Results for the band gaps of crystals that contain aluminium

The table lists the band gaps of 10 crystals that contain aluminium, calculated with DD-RSH-CAM in the unnamed plane-wave code. All calculations used structures previously relaxed with r2SCAN. The mean atomic mass in the table was obtained directly from the formula and not from the calculations.

<table>
<tr><th>crystal</th><th>structure</th><th>mean atomic mass (u)</th><th>band gap (eV)</th></tr>
<tr><td>Al2Ga3Sb5</td><td>Imm2</td><td>87.19</td><td>1.22</td></tr>
<tr><td>AlAgSe2</td><td>I-42d</td><td>73.20</td><td>2.82</td></tr>
<tr><td>Al2TeSe4</td><td>I4/m</td><td>71.06</td><td>2.34</td></tr>
<tr><td>Ba2TaAlO6</td><td>Fm-3m</td><td>57.86</td><td>6.48</td></tr>
<tr><td>AlSe</td><td>Pnnm</td><td>52.98</td><td>2.62</td></tr>
<tr><td>AlIn3O6</td><td>R3</td><td>46.74</td><td>4.65</td></tr>
<tr><td>Al2Ga3N5</td><td>Imm2</td><td>33.32</td><td>4.38</td></tr>
<tr><td>Li2Al2SeS3</td><td>C2</td><td>30.37</td><td>5.20</td></tr>
<tr><td>GaAl3N4</td><td>P6_3mc</td><td>25.84</td><td>5.77</td></tr>
<tr><td>Al2O3</td><td>R-3c</td><td>20.39</td><td>10.29</td></tr>
</table>

Of the crystals listed, Al2O3 had the largest band gap (10.29 eV) and Al2Ga3Sb5 the smallest (1.22 eV). A larger band gap was, as a rule, accompanied by a lower mean atomic mass. Against this tendency, the band gap of Ba2TaAlO6 (6.48 eV) exceeded that of Al2Ga3N5 (4.38 eV), while the mean atomic mass of Ba2TaAlO6, at 57.86 u, was higher than that of Al2Ga3N5, at 33.32 u. The mean band gap was 7.14 eV among the 3 crystals that contain oxygen and 3.48 eV among the others.